Below you find the maximum gap near the Fermi level and substitution energy of 13 arsenic-doped crystals. None of these values were measured. They were calculated with HSE06 in VASP 6.6.1.

| crystal | crystal structure | defect | max. gap near the Fermi level (eV) | substitution energy (eV) |
|---|---|---|---|---|
| Ba3ZnN2O | P4/mmm | As-doped, cell of 28 atoms | 1.68 | -0.53 |
| ZrSiO4 | I4_1/a | As-doped, cell of 24 atoms | 1.63 | 9.36 |
| Al4C3 | R-3m | As-doped, cell of 63 atoms | 1.31 | 4.31 |
| ZnAlNO | Pca2_1 | As-doped, cell of 32 atoms | 2.61 | 3.72 |
| MgHgTe2 | I-42d | As-doped, cell of 40 atoms | 1.51 | 1.85 |
| Sr5TeSe4 | I4/m | As-doped, cell of 40 atoms | 1.43 | 3.06 |
| LaAlO3 | R-3c | As-doped, cell of 40 atoms | 3.73 | 7.87 |
| CaP | P-62m | As-doped, cell of 72 atoms | 1.04 | -0.02 |
| AlCuO2 | P6_3/mmc | As-doped, cell of 32 atoms | 2.48 | 7.70 |
| MgTe | R3m | As-doped, cell of 42 atoms | 2.09 | 2.29 |
| AlAgO2 | P6_3/mmc | As-doped, cell of 32 atoms | 1.12 | 7.34 |
| ZnS | P6_3mc | As-doped, cell of 32 atoms | 1.44 | 4.49 |
| MgGeN2 | Pna2_1 | As-doped, cell of 32 atoms | 3.13 | 2.79 |

Let us start with the substitution energy. As-doped ZrSiO4 has the highest substitution energy in the table, at 9.36 eV. As-doped Ba3ZnN2O has the lowest, at -0.53 eV. Sorting the crystals by substitution energy does not sort them by maximum gap near the Fermi level. No clear link between the two appears here.

The defects are neutral. Their energies refer to exchanging atoms with the pure elements.